### Table of band gaps: crystals with the rock-salt structure

Calculated with LDA in GPAW, the band gaps of 8 crystals with the rock-salt structure are listed here. Before these calculations, all structures had been relaxed with PBEsol. The mean atomic mass column follows directly from each formula. Calculated band gaps at the LDA level are usually smaller than measurements.

| crystal | mean atomic mass (u) | band gap (eV) |
|---|---|---|
| GeC | 42.3 | 0.000 |
| CoSi | 43.5 | 0.000 |
| ZrS | 61.6 | 0.000 |
| MoP | 63.5 | 0.000 |
| KI | 83.0 | 3.573 |
| PbS | 119.6 | 0.239 |
| PbSe | 143.1 | 0.209 |
| PbTe | 167.4 | 0.598 |

- For PbS 0.239 eV, PbSe 0.209 eV, PbTe 0.598 eV, which differ only in one element from the same group, the band gap follows no single direction.
- Crystals with a larger band gap mostly have a higher mean atomic mass as well.
- An exception is KI. Its band gap, 3.573 eV, is larger than that of PbSe, 0.209 eV, but its mean atomic mass, 83.0 u, is lower than the 143.1 u of PbSe.